Results for crystals that contain gallium: density, volume per atom and maximum zone-centre phonon frequency without LO shift

This table collects calculated density, volume per atom and maximum zone-centre phonon frequency without LO shift for 9 crystals that contain gallium, obtained with SevenNet-l3i5 in SevenNet. Mean atomic masses are taken from the formulas, while all other values are calculated.

```
crystal,structure,mean atomic mass (u),density (g/cm³),volume per atom (Å³),"max. phonon at Γ, no LO shift (cm⁻¹)"
GaPd5Pb,R3m,115.6,11.582,16.57,197
Ga2CuAuSe4,I-4,89.5,6.163,24.11,215
Ga5AsP4,Imm2,54.7,4.263,21.33,328
YScGaN3,Imm2,40.9,5.577,12.19,594
Ga2InBiO6,P-3m1,55.9,7.201,12.90,624
YSc4GaN6,P2/m,35.2,4.937,11.84,652
Ga3InCu4O8,P-3m1,44.1,6.081,12.05,700
Ca2TaGaO6,I4/m,42.7,5.938,11.94,818
AlGa2BN4,Pm,29.2,4.869,9.94,866
```

Of all entries, Ga2CuAuSe4 has the largest volume per atom, 24.11 Å³, and AlGa2BN4 the smallest, 9.94 Å³. In this table, the maximum zone-centre phonon frequency without LO shift tends to fall as the volume per atom rises.

Against this tendency, Ga2CuAuSe4 combines a larger volume per atom than GaPd5Pb (24.11 Å³ against 16.57 Å³) with a maximum zone-centre phonon frequency without LO shift that is higher (215 cm⁻¹ against 197 cm⁻¹). The mean volume per atom is 11.32 Å³ among the 3 crystals that contain nitrogen and 16.48 Å³ among the others.